Below are 10 crystals that contain aluminium. The band gaps shown for them are r2SCAN0 results from VASP. The structures were relaxed beforehand. That was done with HSE06. The mean atomic mass is not a calculated result. It follows directly from the formula.

| crystal | band gap (eV) | mean atomic mass (u) |
|---|---|---|
| AlGaTeS2 (Pmm2) | 4.12 | 57.69 |
| AlGaAu2Se4 (I-4) | 1.56 | 100.82 |
| AlGaCu2Se4 (I-4) | 2.68 | 67.46 |
| AlGaAg2Se4 (I-4) | 2.78 | 78.54 |
| Al4InSb4P (I-4) | 2.55 | 74.08 |
| Al4HgAs4Se (R3m) | 2.81 | 68.72 |
| Zn2AlCuTe4 (Ama2) | 2.39 | 91.46 |
| AlGaTeS2 (Imm2) | 3.84 | 57.69 |
| Li2AlGaSe4 (I-4) | 4.57 | 53.31 |
| AlCuO2 (R-3m) | 4.49 | 30.63 |

Put the mean atomic mass next to the band gap. Where the mean atomic mass is higher, the band gap is mostly smaller. Compare AlGaAg2Se4 with AlGaCu2Se4. The mean atomic mass is 78.54 u for AlGaAg2Se4 and 67.46 u for AlGaCu2Se4. The band gap is 2.78 eV for AlGaAg2Se4 and 2.68 eV for AlGaCu2Se4. So here the trend breaks, since the band gap of AlGaAg2Se4 is larger. Take this series: AlGaCu2Se4 2.68 eV, AlGaAg2Se4 2.78 eV, AlGaAu2Se4 1.56 eV. One element steps down its group. The band gap goes up at some steps and down at others. Li2AlGaSe4 has the largest band gap here, 4.57 eV. AlGaAu2Se4 has the smallest, 1.56 eV.

These numbers do not show which crystals can actually be made. A few of them exist only on paper.